Calculated values of distance to the site's neighbours, change in volume per atom and substitution energy follow for 6 germanium-doped crystals. Method: PET-OMat-S. Program: UPET 0.3.1.

| crystal | crystal structure | defect | mean distance to neighbours (Å) | change in volume (%) | substitution energy (eV) |
|---|---|---|---|---|---|
| CdAg2SiS4 | Pmn2_1 | Ge-doped, cell of 32 atoms | 2.26 | 0.9 | 0.93 |
| AlInP2 | R3m | Ge-doped, cell of 28 atoms | 2.37 | -1.9 | 0.48 |
| GaAlAs2 | P2/m | Ge-doped, cell of 32 atoms | 2.47 | 0.1 | 0.65 |
| Al3Ga2Sb5 | R3m | Ge-doped, cell of 30 atoms | 2.50 | -1.4 | 0.46 |
| GaInTe2 | I4/mcm | Ge-doped, cell of 32 atoms | 2.71 | 0.1 | 0.84 |
| Al2GaInSb4 | Pm | Ge-doped, cell of 32 atoms | 2.74 | 0.6 | 0.76 |

Sorting by change in volume per atom roughly sorts by substitution energy too. A larger change in volume per atom mostly means a higher substitution energy. Ge-doped Al3Ga2Sb5 and Ge-doped AlInP2 go against this. Ge-doped Al3Ga2Sb5 has the larger change in volume per atom (-1.4 % against -1.9 %), yet its substitution energy is lower: 0.46 eV against 0.48 eV.

The defects are neutral. Their energies are for atoms exchanged with the pure elements.